### Results for films that contain barium: ionisation energy and minimum direct gap

Listed here are the ionisation energy and minimum direct gap of 16 films that contain barium. Each value was computed with PBEsol in Quantum ESPRESSO.

```
crystal          crystal structure    film  ionisation energy (eV)  minimum direct gap (eV)
BaSrNF(11-20)                  R3m   5.8 Å                   2.237                      0.5
Ba3GaN3(0001)               P6_3/m  11.4 Å                   2.882                      0.7
Ba2PbAs2(100)               Cmc2_1   4.5 Å                   2.576                      1.1
BaTiAg2Se4(010)               I222   7.5 Å                   5.628                      1.3
BaCa2S3(11-20)               P-3m1   6.2 Å                   3.872                      1.4
BaHfAg2O4(010)                C2/m   8.5 Å                   4.478                      1.9
BaSnS2(010)                 P2_1/c   6.0 Å                   3.955                      2.0
BaSiN2(001)                   Cmce  11.3 Å                   3.323                      2.2
BaSrTiSnO6(100)                I-4   8.5 Å                   6.051                      2.4
Ba2ZnO3(001)                  C2/c  12.4 Å                   4.156                      2.5
BaH2(010)                     Pnma   8.2 Å                   3.632                      2.6
BaTa2O6(100)                  Pbam   6.1 Å                   5.704                      3.5
BaSrZrTiO6(100)                I-4   5.7 Å                   4.972                      3.7
BaIF(100)                   P4/nmm  13.8 Å                   5.187                      3.8
BaWO4(001)                  I4_1/a   6.3 Å                   6.785                      4.7
BaCaF4(11-20)                 R-3m   4.1 Å                   6.899                      5.9
```

- BaCaF4(11-20) has the largest minimum direct gap in the table, 5.9 eV. BaSrNF(11-20) has the smallest minimum direct gap, 0.5 eV.
- A higher ionisation energy goes with a larger minimum direct gap in most cases here.
- One exception is BaTiAg2Se4(010) against BaH2(010). BaTiAg2Se4(010) has the higher ionisation energy (5.628 eV against 3.632 eV), but its minimum direct gap is smaller: 1.3 eV against 2.6 eV.
- BaSrTiSnO6(100) against BaSrZrTiO6(100) is a further exception. For BaSrTiSnO6(100) the ionisation energy is 6.051 eV, for BaSrZrTiO6(100) it is 4.972 eV, so BaSrTiSnO6(100) has the higher ionisation energy. The minimum direct gap of BaSrTiSnO6(100) is 2.4 eV, which is smaller than 3.7 eV.
- The table can be split by whether the crystals contain nitrogen. The 3 that do have a mean minimum direct gap of 1.1 eV. The others have a mean of 2.8 eV.